We report the longitudinal speed of sound and elastic constant C12 of 11 crystals of space group R3m. All values were obtained from PBEsol calculations performed with VASP 6.6.1.

```
crystal     longitudinal speed of sound (km/s)  C12 (GPa)
YScAl2N4                                   9.0      133.9
AlGa3P3N                                   6.5       60.6
MgZn2CdS4                                  5.1       52.1
Zn5TeSeS3                                  4.7       50.9
ZnSe                                       4.4       50.3
Cd5Te2SeS2                                 3.5       38.7
AlInSbP                                    4.7       38.5
In7Sb2As4P                                 3.9       37.7
CuAuI2                                     2.8       36.7
Zn5Te4Se                                   3.9       35.9
In5Sb3As2                                  3.6       33.3
```

- Of all entries, YScAl2N4 shows the highest elastic constant C12, 133.9 GPa, whereas the elastic constant C12 of In5Sb3As2, 33.3 GPa, is the lowest.
- Crystals with a higher longitudinal speed of sound tend to have a higher elastic constant C12.
- This tendency is not without exceptions. Although Zn5Te4Se has the higher longitudinal speed of sound (3.9 km/s against 3.5 km/s for Cd5Te2SeS2), its elastic constant C12 of 35.9 GPa is lower than that of Cd5Te2SeS2, 38.7 GPa.
- A comparable exception arises for In5Sb3As2 and CuAuI2. The higher longitudinal speed of sound belongs to In5Sb3As2 (3.6 km/s, compared with 2.8 km/s for CuAuI2), but the elastic constant C12 of In5Sb3As2, 33.3 GPa, is lower than that of CuAuI2, 36.7 GPa.
- Averaged over the 3 crystals that contain aluminium, the elastic constant C12 is 77.7 GPa. The other crystals average 42.0 GPa.